The table lists the surface energy and work function of 19 films with (001) faces, calculated with PBEsol in GPAW 26.7.0.

| crystal | crystal structure | film | surface energy (J/m²) | work function (eV) |
|---|---|---|---|---|
| Pt4Ru(001) | Immm | 13.8 Å | 2.112 | 5.00 |
| TiTe2(001) | Fd-3m | 5.4 Å | 0.420 | 4.90 |
| PdSeS(001) | P2_1/c | 8.5 Å | 0.624 | 4.86 |
| Al3Ni2Rh(001) | C2/m | 18.7 Å | 1.730 | 4.85 |
| WMo(001) | Pmmm | 6.7 Å | 3.436 | 4.84 |
| Ni3Pd2(001) | Immm | 13.3 Å | 1.928 | 4.75 |
| Li2Pt3B(001) | P4_332 | 6.8 Å | 1.682 | 4.55 |
| Ag(001) | fcc | 16.2 Å | 1.113 | 4.39 |
| Al2Cu(001) | P2/m | 19.7 Å | 1.083 | 4.34 |
| ZnBeHg2(001) | P2_1 | 6.3 Å | 0.492 | 4.32 |
| HfTa2Si6(001) | C222 | 19.9 Å | 2.601 | 4.23 |
| Ti(001) | fcc | 8.1 Å | 1.783 | 4.13 |
| Nb5Te4(001) | I4/m | 3.6 Å | 1.346 | 4.12 |
| Ti2WGe6(001) | C222 | 6.7 Å | 1.710 | 4.08 |
| MnSe(001) | rock salt | 13.1 Å | 0.425 | 4.05 |
| MgAl2Cu(001) | Cmcm | 7.0 Å | 1.565 | 3.98 |
| ZrVP(001) | Pnma | 7.8 Å | 2.534 | 3.90 |
| Sc2InN3(001) | Immm | 4.8 Å | 3.131 | 3.71 |
| ZrSi2(001) | Fddd | 11.2 Å | 1.873 | 3.43 |

In this table, the work function and the surface energy show no clear relation. With a work function of 4.85 eV for Al3Ni2Rh(001) and 4.84 eV for WMo(001), the two are almost equal in work function. Their surface energy, at 1.730 J/m² and 3.436 J/m², is not.